**Crystals that contain lanthanum compared by transverse speed of sound, longitudinal speed of sound and density**

The table lists the transverse speed of sound, longitudinal speed of sound and density of 14 crystals that contain lanthanum, calculated with PET-OMat-S in UPET.

\begin{tabular}{lrrr}
\hline
crystal & transverse speed of sound (km/s) & longitudinal speed of sound (km/s) & density (g/cm³) \\
\hline
Ac3La (Cu3Au type) & 1.025 & 2.1 & 7.92 \\
La3ZnTl2 (P-3m1) & 1.201 & 2.7 & 8.13 \\
LaSm (R-3m) & 1.411 & 2.6 & 6.78 \\
La2Ag17 (R-3m) & 1.471 & 3.3 & 9.06 \\
La2Pt2SiGe (Imm2) & 1.553 & 3.7 & 9.29 \\
La3InB (Pm-3m) & 1.715 & 3.3 & 5.94 \\
LaGdPt2Bi2 (P-4m2) & 1.791 & 3.4 & 11.27 \\
LiLaCdSb2 (Pmmm) & 1.923 & 3.4 & 6.27 \\
Li2La2Si2Pb (Cmc2\_1) & 2.442 & 4.2 & 5.64 \\
LaSc7 (P-6m2) & 2.502 & 4.6 & 3.61 \\
Li2La2Si2Sn (Cmc2\_1) & 2.751 & 4.6 & 4.84 \\
La2ScTiO6 (Pm) & 2.942 & 5.5 & 4.89 \\
LaYAl2Si2 (Imm2) & 3.371 & 5.8 & 4.31 \\
LaAlO3 (cubic perovskite) & 4.434 & 7.5 & 6.42 \\
\hline
\end{tabular}

The highest density in the table belongs to LaGdPt2Bi2 (11.27 g/cm³), the lowest to LaSc7 (3.61 g/cm³). As the transverse speed of sound rises, the density mostly drops, though not in every case. Despite a transverse speed of sound of 1.791 km/s, higher than the 1.025 km/s of Ac3La, LaGdPt2Bi2 has a density of 11.27 g/cm³, which is higher than the 7.92 g/cm³ of Ac3La. Here too the tendency fails, for LaAlO3 and LaSc7. LaAlO3 has the higher transverse speed of sound (4.434 km/s against 2.502 km/s), and still its density is higher (6.42 g/cm³ against 3.61 g/cm³ for LaSc7).

Not all of these crystals are necessarily possible to make, since some exist only on paper, and calculations of this kind cannot decide this.